The values in the following table are the lattice parameter a and density of 10 crystals of space group I-42d that contain phosphorus. I obtained them from PET-OMAD-S calculations carried out in UPET. Mean atomic masses are taken from the formula of each crystal. They are not calculated results.

\begin{tabular}{lrrr}
\hline
crystal & a (Å) & mean atomic mass (u) & density (g/cm³) \\
\hline
AgPN2 & 4.84 & 41.7 & 6.347 \\
Ga2BiP & 5.89 & 94.8 & 6.308 \\
Ga2SbP & 5.78 & 73.0 & 5.098 \\
GeSnP2 & 6.50 & 63.3 & 4.774 \\
Ga2AsP & 5.55 & 61.3 & 4.771 \\
GaInP2 & 5.67 & 61.6 & 4.526 \\
CdSiP2 & 5.64 & 50.6 & 4.017 \\
ZnSiP2 & 5.35 & 38.9 & 3.447 \\
NaPN2 & 4.98 & 20.5 & 3.142 \\
MgSiP2 & 5.73 & 28.6 & 2.292 \\
\hline
\end{tabular}

I find the largest lattice parameter a for GeSnP2 and the smallest for AgPN2, at 6.50 Å and 4.84 Å respectively. I see a general tendency for the lattice parameter a to be larger in crystals whose mean atomic mass is higher. Ga2AsP has a higher mean atomic mass than MgSiP2 (61.3 u against 28.6 u), yet its lattice parameter a is smaller: 5.55 Å against 5.73 Å. In the series Ga2AsP 5.55 Å, Ga2SbP 5.78 Å, Ga2BiP 5.89 Å a single element is replaced by the next one down its group each time, and each replacement raises the lattice parameter a.